**Antimony-doped crystals: distance to the site's neighbours and change in volume per atom**

This table lists the distance to the site's neighbours and change in volume per atom of 9 antimony-doped crystals. All values were calculated with PBE+D3(BJ) in GPAW 26.7.0.

| crystal | crystal structure | defect | mean distance to neighbours (Å) | change in volume (%) |
|---|---|---|---|---|
| SnSeS | P3m1 | Sb-doped, +0.75% biaxial strain in the (0001) plane, cell of 27 atoms | 2.95 | -0.3 |
| PtSn3S8 | C2/m | Sb-doped, cell of 24 atoms | 2.93 | 1.2 |
| TiSn3Se8 | P-3m1 | Sb-doped, cell of 36 atoms | 2.75 | 0.4 |
| MoTeSe | P-6m2 | Sb-doped, cell of 24 atoms | 2.73 | -0.1 |
| HfSeS | P-3m1 | Sb-doped, cell of 24 atoms | 2.72 | 1.8 |
| MoSeS | P-6m2 | Sb-doped, cell of 24 atoms | 2.72 | 1.1 |
| TaMoSe2S2 | P-6m2 | Sb-doped, cell of 24 atoms | 2.68 | 3.5 |
| As4P | Cm | Sb-doped, cell of 30 atoms | 2.67 | 1.7 |
| GaSe | R3m | Sb-doped, −1% biaxial strain in the (0001) plane, cell of 28 atoms | 2.58 | -1.2 |

Sb-doped TaMoSe2S2 has the largest change in volume per atom in the table, at 3.5 %. The smallest change in volume per atom belongs to Sb-doped GaSe, at -1.2 %. Within this set, there is no clear link between distance to the site's neighbours and change in volume per atom. A nearly equal distance to the site's neighbours does not mean a similar change in volume per atom. Sb-doped MoTeSe has 2.73 Å and -0.1 %, Sb-doped HfSeS has 2.72 Å and 1.8 %.